Listed below are the lattice parameter b, minimum direct gap and lattice parameter a of 12 crystals of space group Immm that contain nitrogen. The numbers come from calculations with r2SCAN as the method and VASP 6.6.1 as the code.

\begin{tabular}{lrrr}
\hline
crystal & b (Å) & minimum direct gap (eV) & a (Å) \\
\hline
Y2Al3N5 & 4.6080 & 1.816 & 3.093 \\
YSc2N3 & 4.6672 & 0.956 & 3.277 \\
ScIn2N3 & 4.6511 & 1.748 & 3.269 \\
YAl2N3 & 4.5892 & 2.516 & 3.022 \\
Y2Sc3N5 & 4.6903 & 0.864 & 3.301 \\
AlGa2N3 & 4.1645 & 2.043 & 2.945 \\
ScAl2N3 & 4.3002 & 2.714 & 2.955 \\
Y2Sc2InN5 & 4.7109 & 1.140 & 3.327 \\
ScGa2N3 & 4.4219 & 2.195 & 3.049 \\
Y2Ga3N5 & 4.6767 & 0.709 & 3.175 \\
Hf2TeN2 & 4.1025 & 1.193 & 3.685 \\
Al2GaN3 & 4.1020 & 3.591 & 2.900 \\
\hline
\end{tabular}

In most pairs of crystals, the one with the larger minimum direct gap has the smaller lattice parameter a. The tendency does not hold for Hf2TeN2 compared with Y2Ga3N5. With 1.193 eV its minimum direct gap is larger than the 0.709 eV of Y2Ga3N5, while its lattice parameter a of 3.685 Å is larger than 3.175 Å. The minimum direct gap spans from 0.709 eV for Y2Ga3N5 to 3.591 eV for Al2GaN3. The series ScAl2N3 2.714 eV, ScGa2N3 2.195 eV, ScIn2N3 1.748 eV replaces one element by the next one down its group at each step, and the minimum direct gap decreases every time. For the 5 crystals that contain aluminium, the minimum direct gap averages 2.536 eV. The others average 1.258 eV.